**Crystals that contain antimony: density, mean nearest-neighbour distance and formation energy**

This table contains 14 crystals that contain antimony. Their density, mean nearest-neighbour distance and formation energy were not taken from experiment but calculated with PET-OMat-S in UPET 0.3.1. The mean atomic mass is not a calculated result but follows directly from the chemical formula.

| crystal | density (g/cm³) | mean nearest-neighbour distance (Å) | formation energy (eV/atom) | mean atomic mass (u) |
|---|---|---|---|---|
| ZnSnSbAs (R3m) | 5.373 | 2.635 | -0.081 | 95.2 |
| Mg3SbH3 (Pm-3m) | 2.268 | 2.625 | 0.231 | 28.2 |
| ZnGeSbP (I2_12_12_1) | 4.863 | 2.475 | -0.054 | 72.7 |
| In3Sb2N (P3m1) | 5.734 | 2.533 | 0.241 | 100.3 |
| Al2GaSb3 (P3m1) | 4.487 | 2.694 | -0.144 | 81.5 |
| Ta3Sb (Pm-3n) | 14.734 | 2.734 | -0.091 | 166.2 |
| Ba2AlSb (Amm2) | 4.601 | 3.247 | -0.611 | 105.9 |
| Ga4In8Sb10PN (P3m1) | 5.348 | 2.661 | -0.028 | 102.5 |
| Li4Ag2BiSb (P-4m2) | 6.198 | 2.899 | -0.400 | 71.8 |
| TbNiSb (half-Heusler) | 8.731 | 2.757 | -0.900 | 113.1 |
| Ga4Sb4As3P5 (Cm) | 4.715 | 2.490 | 0.008 | 71.6 |
| Al2GaBSbAs5 (R3m) | 4.480 | 2.397 | -0.030 | 63.1 |
| Tl3SbBr6 (Fm-3m) | 4.873 | 3.113 | -0.840 | 121.4 |
| Pt7Sb (Fm-3m) | 19.010 | 2.842 | -0.116 | 185.9 |

For most crystals in the table, a higher formation energy is accompanied by a smaller mean nearest-neighbour distance. Against this tendency, the mean nearest-neighbour distance of Mg3SbH3 (2.625 Å) is larger than that of ZnGeSbP (2.475 Å), even though the formation energy of Mg3SbH3 (0.231 eV/atom) is higher than that of ZnGeSbP (-0.054 eV/atom).